Summary of mean nearest-neighbour distance, elastic constant C11 and elastic constant C12 across crystals that contain aluminium

You'll find 9 crystals that contain aluminium listed below together with their mean nearest-neighbour distance, elastic constant C11 and elastic constant C12, each calculated with SG4 using VASP 6.6.1.

| crystal | mean nearest-neighbour distance (Å) | C11 (GPa) | C12 (GPa) |
|---|---|---|---|
| Sc2AlGa (P4/mmm) | 2.888 | 169.8 | 0.19 |
| Al4GaSb2As3 (I-4m2) | 2.518 | 118.0 | 29.21 |
| AlAgTe2 (P-4m2) | 2.667 | 76.0 | 30.30 |
| Al4GaAs3P2 (I-4m2) | 2.409 | 142.6 | 33.15 |
| AlTlAsP (R3m) | 2.436 | 113.1 | 44.22 |
| Al4GaAs3N2 (I-4m2) | 2.210 | 182.2 | 66.22 |
| Al2CoRu (P4/mmm) | 2.506 | 325.6 | 132.40 |
| MgAl2O4 (spinel) | 1.924 | 267.5 | 154.78 |
| AlO (I4/mmm) | 1.921 | 171.5 | 217.35 |

The elastic constant C12 is highest for AlO, at 217.35 GPa, and lowest for Sc2AlGa, at 0.19 GPa. There is a general tendency for the elastic constant C12 to be lower where the mean nearest-neighbour distance is larger. Al2CoRu goes against this: its mean nearest-neighbour distance is larger than that of Al4GaAs3P2 (2.506 Å against 2.409 Å), yet its elastic constant C12 is higher (132.40 GPa against 33.15 GPa). If you take the 4 crystals that contain gallium, their mean elastic constant C12 comes to 32.19 GPa, against 115.81 GPa for the remainder.

Calculations of this kind can't tell us whether all of these crystals can actually be made, and some of them exist only on paper.